The table lists the work function and density of states near the Fermi level of 15 films with (0001) faces, calculated with r2SCAN in VASP. Before these calculations, all structures had been relaxed with PBE.

```
crystal      crystal structure                    film  work function (eV)  DOS within 0.2 eV of the Fermi level (states/eV per atom)
Ir(0001)                   hcp                  11.1 Å                 5.6                                                      1.089
RhRu(0001)                   –  9 Å, Rh at the surface                 5.1                                                      1.198
PdRu(0001)                   –  9 Å, Pd at the surface                 5.1                                                      1.049
Ru3Re(0001)           P6_3/mmc                   6.5 Å                 4.9                                                      0.696
GeSn(0001)                R-3m        21.5 Å, H-capped                 4.6                                                      0.021
Ag3As(0001)           P6_3/mmc                   9.6 Å                 4.6                                                      0.399
Ti(0001)                   hcp                  18.6 Å                 4.5                                                      1.252
Ag(0001)                  R-3m                  21.8 Å                 4.4                                                      0.288
VSi2(0001)              P6_422                   4.2 Å                 4.4                                                      0.728
NbGe2(0001)             P6_222                  11.4 Å                 4.3                                                      0.728
ZrTa(0001)                   –  8 Å, Ta at the surface                 4.3                                                      1.561
Zr(0001)                   hcp                   7.8 Å                 4.3                                                      1.738
LiZn3(0001)           P6_3/mmc                   4.4 Å                 3.8                                                      0.394
Lu(0001)                   hcp                  10.9 Å                 3.4                                                      2.280
Mg3Au(0001)                  –  8 Å, Mg at the surface                 3.3                                                      0.397
```

For these crystals, the work function and the density of states near the Fermi level appear unrelated. Ir(0001) shows the largest work function in the table, 5.6 eV, while Mg3Au(0001) shows the smallest, 3.3 eV.